# Point defects in crystals that contain oxygen and their calculated gap between filled and empty levels and maximum atomic spin moment

For 9 point defects in crystals that contain oxygen, we calculated the gap between filled and empty levels and maximum atomic spin moment with r2SCAN+rVV10, using VASP, and collect the results in the following table. We did not relax the structures again. They had already been relaxed with r2SCAN.

| crystal | crystal structure | defect | gap between filled and empty levels (eV) | max. spin moment of an atom (μB) |
|---|---|---|---|---|
| Na3SbO4 | P-43n | Ge-doped, cell of 32 atoms | 0.00 | 0.196 |
| TaVO5 | Pnma | W-doped, cell of 28 atoms | 0.00 | 0.341 |
| GeO2 | Pbcn | 12.5% Ag | 0.08 | 0.364 |
| Cu2O | Pn-3m | Cr-doped, cell of 24 atoms | 0.14 | 3.961 |
| K2MoO4 | C2/m | Sr-doped, cell of 28 atoms | 0.26 | 0.624 |
| TiO2 | Pbcn | Ti vacancy, cell of 23 atoms | 0.30 | 0.716 |
| MgAl2O4 | spinel | Ge-doped, cell of 56 atoms | 0.43 | 0.355 |
| Nb4Ag2O11 | R3c | N-doped, cell of 34 atoms | 0.59 | 0.326 |
| LuYTa2O8 | C2 | 12.5% F | 0.72 | 0.565 |

Knowing the maximum atomic spin moment of a crystal in this set tells one little about its gap between filled and empty levels.